Using UPET with PET-MAD-S 1.6, we calculated the longitudinal speed of sound, transverse speed of sound and volume per atom of 14 crystals that contain tellurium. The table summarizes the values.

| crystal | longitudinal speed of sound (km/s) | transverse speed of sound (km/s) | volume per atom (Å³) |
|---|---|---|---|
| Hg5Te4Se (I-4) | 2.675 | 1.23 | 34.35 |
| MgHgTeSe (Pmm2) | 3.136 | 1.38 | 31.21 |
| Cd3Hg2Te4S (Cm) | 2.989 | 1.41 | 33.21 |
| Cd2Hg2TeSeS2 (Pm) | 3.213 | 1.45 | 28.92 |
| Cd5HgTe3S3 (P3m1) | 3.276 | 1.46 | 30.16 |
| CdTe (P6_422) | 3.205 | 1.61 | 31.37 |
| In2TeS (Fdd2) | 2.879 | 1.66 | 29.45 |
| HgSnTeS (P4/mmm) | 3.288 | 1.72 | 27.02 |
| Al2CuAgTe4 (Aem2) | 3.680 | 1.83 | 29.20 |
| Sn4Te3Se (Pm-3m) | 3.328 | 1.85 | 31.35 |
| Sn6Te3Se2S (C2/m) | 3.493 | 1.94 | 29.40 |
| Cd6TeSeS4 (Cm) | 4.023 | 2.17 | 22.01 |
| Zn2TeSe (P3m1) | 4.002 | 2.19 | 25.63 |
| Zn5TeSe2S2 (I-4m2) | 4.558 | 2.48 | 22.48 |

At the upper end of the transverse speed of sound values is Zn5TeSe2S2, with 2.48 km/s. At the lower end is Hg5Te4Se, with 1.23 km/s. The longitudinal speed of sound and the transverse speed of sound mostly move in the same direction. A crystal with a higher longitudinal speed of sound usually also has a higher transverse speed of sound. One exception: Cd2Hg2TeSeS2 has a higher longitudinal speed of sound than In2TeS (3.213 km/s against 2.879 km/s), while the transverse speed of sound of Cd2Hg2TeSeS2 is lower (1.45 km/s against 1.66 km/s). Of the crystals in the table, 6 contain mercury. Their mean transverse speed of sound is 1.44 km/s, while the remaining crystals average 1.97 km/s.